Rhodium-doped crystals: density of states near the Fermi level, change in volume per atom and distance to the site's neighbours

Each row of the table is one of 9 rhodium-doped crystals. The columns give the density of states near the Fermi level, change in volume per atom and distance to the site's neighbours from PBEsol calculations. VASP was used for all of them.

| crystal | crystal structure | defect | DOS within 0.4 eV of the Fermi level (states/eV per atom) | change in volume (%) | mean distance to neighbours (Å) |
|---|---|---|---|---|---|
| TiAl3Cu | P3m1 | Rh-doped, cell of 30 atoms | 0.6 | 0.5 | 2.6683 |
| Al4CoNi3 | P4/mmm | Rh-doped, cell of 32 atoms | 0.5 | 1.2 | 2.5133 |
| TiN | rock salt | Rh-doped, cell of 32 atoms | 0.5 | 0.6 | 2.1378 |
| Co | Fd-3m | Rh-doped, cell of 24 atoms | 1.2 | 0.9 | 2.7139 |
| TiIrO4 | Cmmm | Rh-doped, cell of 24 atoms | 0.4 | −0.5 | 1.9761 |
| Sr2HfCrO6 | Fm-3m | Rh-doped, cell of 40 atoms | 0.3 | 0.8 | 1.9511 |
| Ba3ZnRu2O9 | P-3m1 | Rh-doped, cell of 30 atoms | 0.6 | 0.1 | 1.9812 |
| Ru | fcc | Rh-doped, cell of 27 atoms | 1.0 | 0.0 | 2.6749 |
| IrO2 | P4_2/mnm | Rh-doped, cell of 24 atoms | 0.5 | −0.4 | 1.9814 |

- A larger distance to the site's neighbours usually means a higher density of states near the Fermi level in this table. The link is a tendency, not an exact one.
- Rh-doped Al4CoNi3 and Rh-doped Ba3ZnRu2O9 do not fit the tendency. Rh-doped Al4CoNi3 has a larger distance to the site's neighbours (2.5133 Å, against 1.9812 Å for Rh-doped Ba3ZnRu2O9). Its density of states near the Fermi level is lower all the same (0.5 states/eV per atom, against 0.6 states/eV per atom).
- The mean distance to the site's neighbours is 1.9725 Å for the 4 crystals that contain oxygen. It is 2.5416 Å for the others.
- Rh-doped TiAl3Cu and Rh-doped Ru have nearly the same distance to the site's neighbours: 2.6683 Å and 2.6749 Å. Their density of states near the Fermi level differs clearly: 0.6 states/eV per atom against 1.0 states/eV per atom.